### Crystals that contain selenium: volume per atom and minimum direct gap

For 12 crystals that contain selenium, the table reports the volume per atom and minimum direct gap. These are calculated values: CP2K was used with PBE+D3(BJ) throughout.

<table>
<tr><th>crystal</th><th>structure</th><th>volume per atom (Å³)</th><th>minimum direct gap (eV)</th></tr>
<tr><td>LuCuSeS</td><td>I4_1md</td><td>19.837</td><td>1.609</td></tr>
<tr><td>ZnCdSeS</td><td>Pmm2</td><td>23.911</td><td>0.941</td></tr>
<tr><td>Zn5TeSe4</td><td>I-4m2</td><td>23.980</td><td>1.016</td></tr>
<tr><td>Mg3SeS2</td><td>I-4m2</td><td>24.003</td><td>2.776</td></tr>
<tr><td>Na3SbSe4</td><td>I-43m</td><td>25.367</td><td>0.659</td></tr>
<tr><td>Cd5TeSe2S2</td><td>I-4m2</td><td>28.501</td><td>0.478</td></tr>
<tr><td>In2CdSe4</td><td>P-42m</td><td>28.729</td><td>0.925</td></tr>
<tr><td>Cd3HgSe4</td><td>Pm</td><td>28.973</td><td>0.149</td></tr>
<tr><td>Sb4Te4SeS</td><td>Pm</td><td>29.415</td><td>0.300</td></tr>
<tr><td>KInSe2</td><td>I-42d</td><td>31.772</td><td>1.272</td></tr>
<tr><td>Sr2SeCl2</td><td>Ibam</td><td>34.422</td><td>2.675</td></tr>
<tr><td>K5AgSe3</td><td>P-62m</td><td>35.047</td><td>1.195</td></tr>
</table>

Of all crystals in the table, Mg3SeS2 has the largest minimum direct gap (2.776 eV) and Cd3HgSe4 the smallest (0.149 eV). Knowing the volume per atom of a crystal in this set does not tell you much about its minimum direct gap. The 4 crystals that contain cadmium have a mean minimum direct gap of 0.623 eV, and the others one of 1.438 eV. The calculations say nothing about whether all of these crystals can be made, and a few of them exist only on paper.